**Calculated volume per atom and formation energy for crystals of space group P1**

Below, the volume per atom and formation energy are listed for 10 crystals of space group P1. These values were obtained from calculations with PET-OMat-S+D3(BJ) in UPET 0.3.1. No calculation was needed for the mean atomic mass, since it follows from the formula.

```
crystal         volume per atom (Å³)  mean atomic mass (u)  formation energy (eV/atom)
ZrHfS4                        21.662                    66                       −1.69
Hf3Si6Ge3N16                  12.304                    41                       −1.00
W4Se3S5                       18.520                    94                       −0.80
Si6Ge3Sn3N16                  12.349                    35                       −0.59
ZnCdAsPS6                     21.220                    48                       −0.40
Al12BiSb2As3P6                23.036                    49                       −0.33
Al3Ga2InAs6                   23.690                    65                       −0.32
AlGa2SbAs2                    24.788                    73                       −0.23
Ga12BiSb2As3P6                23.115                    71                       −0.22
In12BiSb2As3P6                28.780                    93                       −0.09
```

The formation energy ranges from −1.69 eV/atom for ZrHfS4 to −0.09 eV/atom for In12BiSb2As3P6. A tendency can be seen for the formation energy to be higher where the volume per atom is larger. An exception is seen with ZrHfS4 and Si6Ge3Sn3N16: ZrHfS4 has the larger volume per atom (21.662 Å³ against 12.349 Å³), yet its formation energy (−1.69 eV/atom) is lower than that of Si6Ge3Sn3N16 (−0.59 eV/atom). A mean formation energy of −0.27 eV/atom is found for the 6 crystals that contain arsenic, compared with −1.02 eV/atom for the rest.